Calculated volume per atom and density of crystals of three elements

The table below gathers 14 crystals of three elements and gives their volume per atom and density, all calculated with PET-OMat-S in UPET.

```
crystal,structure,volume per atom (Å³),density (g/cm³)
Ca3BiAs,Pm-3m,33.82,3.97
InAlSb2,Pmc2_1,33.23,4.81
Sn3Te2Se,C2/m,31.09,6.14
CdHg4S5,Imm2,26.80,6.66
ZrSi2Ge3,P3m1,24.11,4.19
Ta3GeSn2,P3m1,23.29,10.14
Mg5Zn2Se7,Immm,20.51,4.66
ThY3P8,Pm,19.73,5.24
K2CuF4,I4/mmm,15.92,3.25
VGe2B,P3m1,15.43,5.57
Os6GeAs,R-3m,15.03,17.80
Co3NiSn2,Amm2,13.96,9.38
Al3CoNi,P3m1,13.72,4.81
MgZrN2,R-3m,11.62,5.13
```

MgZrN2 has the smallest volume per atom in the table (11.62 Å³), and Ca3BiAs the largest (33.82 Å³). No consistent relation between the volume per atom and the density emerges from these values. The mean atomic mass divided by the volume per atom gives the density. Expressed in u and Å³, that ratio becomes a value in g/cm³ once it is multiplied by 1.6605.